For 15 crystals with the rock-salt structure, the mean nearest-neighbour distance and Young's modulus come from calculations with SCAN in VASP 6.6.1. The table collects them.

```
crystal  mean nearest-neighbour distance (Å)  Young's modulus (GPa)
RbF                                     2.81                     38
InN                                     2.33                    284
ZrC                                     2.35                    413
PbSe                                    3.07                     76
TaC                                     2.22                    568
PbTe                                    3.25                     67
InS                                     2.81                     35
VC                                      2.07                    600
SnSe                                    3.00                     80
InSe                                    2.93                     42
ZrN                                     2.29                    391
CsF                                     2.99                     30
CdSe                                    2.84                     92
HfN                                     2.25                    423
LiF                                     1.99                    148
```

In general, a larger mean nearest-neighbour distance goes with a lower Young's modulus. Compare SnSe with InS. The mean nearest-neighbour distance is 3.00 Å for SnSe and 2.81 Å for InS. The Young's modulus is 80 GPa for SnSe and 35 GPa for InS, so it is higher for the crystal with the larger mean nearest-neighbour distance. Likewise, ZrC and LiF run against the tendency. For ZrC, the mean nearest-neighbour distance is 2.35 Å and the Young's modulus is 413 GPa. For LiF, the values are 1.99 Å and 148 GPa. So ZrC has the larger mean nearest-neighbour distance but the higher Young's modulus.